The table lists the distance to the site's neighbours, maximum gap near the Fermi level, substitution energy and change in volume per atom of 9 point defects in crystals that contain tin, as calculated with r2SCAN in the unnamed plane-wave code.

```
crystal     crystal structure                      defect  mean distance to neighbours (Å)  max. gap near the Fermi level (eV)  substitution energy (eV)  change in volume (%)
Cu2ZnSnSe4                I-4  Sc-doped, cell of 40 atoms                             2.57                               0.318                    -2.787                -0.242
ZrPdSn           half-Heusler  Al-doped, cell of 24 atoms                             2.69                               0.599                     0.871                -0.698
Nb2FePtSn2              I-42d   P-doped, cell of 24 atoms                             2.78                               0.686                     0.216                -1.895
SnO2                     Pbcn  Sb-doped, cell of 24 atoms                             2.04                               1.546                     1.851                 1.736
Si7SnC8                 F-43m  Al-doped, cell of 32 atoms                             2.01                               1.827                     1.404                 0.870
Zn2SiSnO6                  R3  Ag-doped, cell of 40 atoms                             2.15                               2.007                     4.051                 2.262
Ge2SnO6                  C2/c  Bi-doped, cell of 36 atoms                             2.25                               2.012                     2.824                 1.788
SnSiO4                   Cmmm  Ga-doped, cell of 24 atoms                             1.97                               3.422                     0.780                -2.053
Si3SnO8                  Immm  Ga-doped, cell of 48 atoms                             1.95                               4.408                     4.002                 1.778
```

When the crystals are compared by change in volume per atom, those with the larger values are mostly found to have a higher substitution energy too. An exception is found for Sc-doped Cu2ZnSnSe4 and Ga-doped SnSiO4: the change in volume per atom of Sc-doped Cu2ZnSnSe4 is larger (-0.242 % against -2.053 %), yet its substitution energy is lower (-2.787 eV against 0.780 eV).

Of all crystals in the table, Sc-doped Cu2ZnSnSe4 has the lowest substitution energy (-2.787 eV) and Ag-doped Zn2SiSnO6 the highest (4.051 eV). The 5 crystals that contain oxygen have a mean substitution energy of 2.702 eV, the others one of -0.074 eV. All defects are taken as neutral. Their energies are given for atoms exchanged with the pure elements.